Films that contain titanium: calculated net spin moment per atom and density of states near the Fermi level

The net spin moment per atom and density of states near the Fermi level of 8 films that contain titanium were determined by LDA calculations in FLEUR MaX-R8.1 and are presented below. The geometries used here were obtained from an earlier relaxation with PBEsol.

```
crystal          crystal structure                     film  net moment per atom (μB)  DOS within 0.2 eV of the Fermi level (states/eV per atom)
Zr3Ti(10-10)                     –  11 Å, Ti at the surface                      0.00                                                       1.74
HfTi6Al(0001)                    –   9 Å, Al at the surface                      0.06                                                       1.63
Ti2ZnAg(110)                P4/mmm                    8.0 Å                      0.23                                                       1.46
TiCo3(111)                       –   8 Å, Co at the surface                      0.58                                                       1.43
Ti2Co3Pt3(111)                   –   8 Å, Pt at the surface                      0.26                                                       1.17
TiFeRu2(110)                     –   9 Å, Fe at the surface                      0.84                                                       0.88
Ti7Te2S5(11-20)                  –  11 Å, Te at the surface                      0.06                                                       0.81
TiMnCo2(110)                     –   8 Å, Mn at the surface                      1.07                                                       0.76
```

With some exceptions, the crystals with a higher density of states near the Fermi level show a smaller net spin moment per atom. A counterexample is given by TiCo3(111) and Ti7Te2S5(11-20). With a density of states near the Fermi level of 1.43 states/eV per atom, TiCo3(111) exceeds Ti7Te2S5(11-20) (0.81 states/eV per atom) in this respect, but its net spin moment per atom, 0.58 μB, is larger than the 0.06 μB found for Ti7Te2S5(11-20). The largest net spin moment per atom in the table, 1.07 μB, belongs to TiMnCo2(110), and the smallest, 0.00 μB, to Zr3Ti(10-10). The 3 crystals that contain cobalt have a mean net spin moment per atom of 0.64 μB, compared with 0.24 μB for the remaining entries.